For 13 crystals of space group I-42m, the elastic constant C33 and bulk modulus were calculated with PBEsol using VASP 6.6.1 and are given below.

```
crystal     C33 (GPa)  bulk modulus (GPa)
BaSrHf2O6      358.44              162.64
AlGaAg2S4      104.47               73.77
Li3NbO8         70.75               55.87
Zn2GaCuS4      113.06               83.08
Cu3SbTe4        72.93               57.30
NbCu3S4        109.35               91.21
AlCd2CuTe4      65.05               48.43
Si7Sn          138.14               84.58
NbCu3Se4        90.85               76.18
Cs2HgSnTe4      41.37               16.20
Mg2AlCuS4       95.81               71.45
AlCd2AgSe4      67.11               56.62
NbCu3Te4        73.29               61.09
```

BaSrHf2O6 shows the highest bulk modulus in the table, 162.64 GPa, while Cs2HgSnTe4 shows the lowest, 16.20 GPa. In general, the bulk modulus is higher where the elastic constant C33 is higher. The tendency fails for AlGaAg2S4 and NbCu3Se4. Although AlGaAg2S4 has the higher elastic constant C33, 104.47 GPa against 90.85 GPa, its bulk modulus of 73.77 GPa is lower than the 76.18 GPa of NbCu3Se4.